## Table of distance to the site's neighbours and change in volume per atom for point defects in crystals that contain barium

Here we list 15 point defects in crystals that contain barium together with their distance to the site's neighbours and change in volume per atom. The values are results of MACE-MPA-0+D3(BJ) calculations that we run in MACE.

```
crystal     crystal structure                                             defect  mean distance to neighbours (Å)  change in volume (%)
Ba3SrNb2O9              P-3m1                         Ti-doped, cell of 30 atoms                            1.845                  −1.7
Ba2SnO4                I4/mmm                          V-doped, cell of 35 atoms                            1.994                  −1.5
BaTiO3                    R3m                         Na-doped, cell of 45 atoms                            2.845                  −1.4
Ba3Sc2S6               I4/mmm                         Sr-doped, cell of 33 atoms                            3.514                  −0.7
Ba2ZrHfO6               Fm-3m                         Sr-doped, cell of 40 atoms                            2.942                  −0.5
BaSrTi2O6                  Pm                                            12.5% V                            1.965                  −0.2
Ba2HfO4                I4/mmm                         Lu-doped, cell of 35 atoms                            2.182                   0.3
BaZrO3                   Cmmm  16.7% In, +0.8% biaxial strain in the (110) plane                            2.176                   0.4
BaSi2                    Pnma                         Ga-doped, cell of 24 atoms                            2.518                   0.7
BaO                 NiAs type                                           2.78% Br                            3.047                   1.6
Ba2LaNbO6                C2/m                          S-doped, cell of 40 atoms                            2.450                   2.5
BaYCuS3                  Cmcm                         Pb-doped, cell of 36 atoms                            2.737                   3.1
BaScCuSe3                Cmcm                                           16.7% Pb                            2.804                   3.5
BaSnO3                 I4/mcm                         Cl-doped, cell of 30 atoms                            2.438                   4.2
Ba2HfTiO6                P4mm                         As-doped, cell of 30 atoms                            2.515                   7.4
```

In this table, distance to the site's neighbours and change in volume per atom show no clear relation. Averaging the distance to the site's neighbours gives 2.400 Å over the 11 crystals that contain oxygen and 2.893 Å over the others.